## Crystals of the WC type and their calculated elastic constant C13 and lattice parameter c

This table covers 13 crystals of the WC type. For each crystal it gives the elastic constant C13 and lattice parameter c. The values come from calculations with PET-OMat-S, run in UPET.

```
crystal	C13 (GPa)	c (Å)
ErSc	21.1	5.366
ZrHf	60.2	5.115
NiAg	76.0	4.440
CoCu	88.6	4.231
TaCu	91.7	4.570
HfV	92.1	4.637
TiCu	96.0	4.524
FePd	105.2	4.320
CuRh	114.7	4.329
CuIr	124.1	4.359
NbN	149.1	2.894
TaN	154.1	2.890
WN	266.6	2.941
```

No crystal in the table has an elastic constant C13 above that of WN, which is 266.6 GPa. None has an elastic constant C13 below that of ErSc, which is 21.1 GPa. As a rule, a higher elastic constant C13 goes with a smaller lattice parameter c in this table. HfV and NiAg form an exception. HfV has the higher elastic constant C13 of the two, with 92.1 GPa against 76.0 GPa. Its lattice parameter c, however, is larger, with 4.637 Å against 4.440 Å. Another counterexample involves TiCu and CoCu. Of the two, TiCu has the higher elastic constant C13: 96.0 GPa, while CoCu has 88.6 GPa. Still, TiCu has a lattice parameter c of 4.524 Å, which is larger than the 4.231 Å of CoCu. Of the crystals in the table, 3 contain nitrogen. For these, the elastic constant C13 averages 189.9 GPa. For the rest, it averages 87.0 GPa.